**Change in volume per atom and distance to the site's neighbours of point defects in crystals that contain germanium**

The table lists the change in volume per atom and distance to the site's neighbours of 13 point defects in crystals that contain germanium, calculated with r2SCAN in GPAW.

| crystal | crystal structure | defect | change in volume (%) | mean distance to neighbours (Å) |
|---|---|---|---|---|
| NbGeC2 | P3m1 | 25% Ta | 0.0 | 2.06 |
| HfGeO4 | Cmmm | 25% F, −0.8% biaxial strain in the (010) plane | -0.3 | 2.07 |
| ZnGeO3 | R3c | In-doped, cell of 40 atoms | 3.5 | 2.11 |
| SiGeSn | P3m1 | 12.5% B | -3.5 | 2.20 |
| GeC | zinc blende | 25% P | 16.2 | 2.32 |
| Si3Ge | P-4m2 | Ga-doped, cell of 32 atoms | 0.5 | 2.40 |
| SiGe7 | P3m1 | 14.3% Ga | 0.5 | 2.47 |
| SiGe3Sn4 | P3m1 | Ag-doped, cell of 32 atoms | -1.1 | 2.52 |
| Si2GeSn | R3m | Mg-doped, cell of 28 atoms | -0.4 | 2.55 |
| Ni4Si3Ge | R3 | 25% Fe | -2.2 | 2.57 |
| Si3Ge3Sn2 | P3m1 | 16.7% Al | 0.9 | 2.61 |
| GeSn | zinc blende | 25% P | 0.5 | 2.65 |
| ZrHfGe2S2 | P4mm | 12.5% Si | -0.5 | 2.68 |

There is no obvious connection here between the change in volume per atom and the distance to the site's neighbours. Of the crystals in the table, GeC with 25% P has the largest change in volume per atom at 16.2 %, and SiGeSn with 12.5% B has the smallest, at -3.5 %.